### Table of Poisson's ratio and volume per atom for crystals that contain barium

This table covers 12 crystals that contain barium. Listed are Poisson's ratio and volume per atom, calculated at the SevenNet-l3i5+D3(BJ) level with SevenNet.

| crystal | Poisson's ratio | volume per atom (Å³) |
|---|---|---|
| BaSrTiSnO6 (I-4) | 0.27 | 13.216 |
| Ba3HfTi2O9 (Amm2) | 0.24 | 13.749 |
| BaSrZr2O6 (Pmm2) | 0.28 | 14.873 |
| BaZrO3 (I4/mcm) | 0.30 | 15.130 |
| BaGaBCl2O3 (P6_3/m) | 0.31 | 16.776 |
| Ba2SrNb2O8 (R-3m) | 0.41 | 17.204 |
| Ba3Ta2O8 (R-3m) | 0.34 | 17.754 |
| BaSrSn2O4 (P2_1) | 0.29 | 18.660 |
| Ba2Hf7S16 (R-3) | 0.32 | 22.182 |
| Ba3SrCl4F4 (I4mm) | 0.32 | 22.641 |
| Ba2Hf7Se16 (R-3) | 0.32 | 25.492 |
| Ba2HfTiSe6 (Fm-3m) | 0.33 | 26.710 |

Crystals with a larger volume per atom mostly have a higher Poisson's ratio as well. Ba3SrCl4F4 and Ba2SrNb2O8 do not fit this pattern. Volume per atom is larger for Ba3SrCl4F4 (22.641 Å³ against 17.204 Å³), while its Poisson's ratio is lower (0.32 against 0.41). Mean Poisson's ratio is 0.28 for the 3 crystals that contain titanium and 0.32 for the rest.